Calculated mean nearest-neighbour distance and density of states near the Fermi level for films with (111) faces

This entry collects mean nearest-neighbour distance and density of states near the Fermi level of 11 films with (111) faces, each obtained with PBE in GPAW.

| crystal | crystal structure | film | mean nearest-neighbour distance (Å) | DOS within 0.2 eV of the Fermi level (states/eV per atom) |
|---|---|---|---|---|
| Pd(111) | fcc | 4.6 Å | 2.7864 | 2.41 |
| Ta4Au(111) | – | 10 Å, Au at the surface | 2.7462 | 1.17 |
| Co(111) | fcc | 10.2 Å | 2.4561 | 1.12 |
| Nb(111) | bcc | 4.8 Å | 2.5774 | 0.93 |
| Ti2Co3Si4(111) | – | 9 Å, Ti at the surface | 2.3110 | 0.92 |
| CoSi2(111) | fluorite | 12.4 Å | 2.3070 | 0.54 |
| LiZn(111) | – | 14 Å, Li at the surface | 2.6293 | 0.34 |
| Au(111) | – | 7 Å, Au at the surface | 2.9022 | 0.33 |
| Ag(111) | fcc | 19.2 Å | 2.9163 | 0.28 |
| CuAu(111) | – | 8 Å, Au at the surface | 2.5540 | 0.28 |
| Be2B(111) | antifluorite | 7.9 Å | 1.9313 | 0.17 |

Sorting by mean nearest-neighbour distance does not bring the densities of states near the Fermi level into any clear order.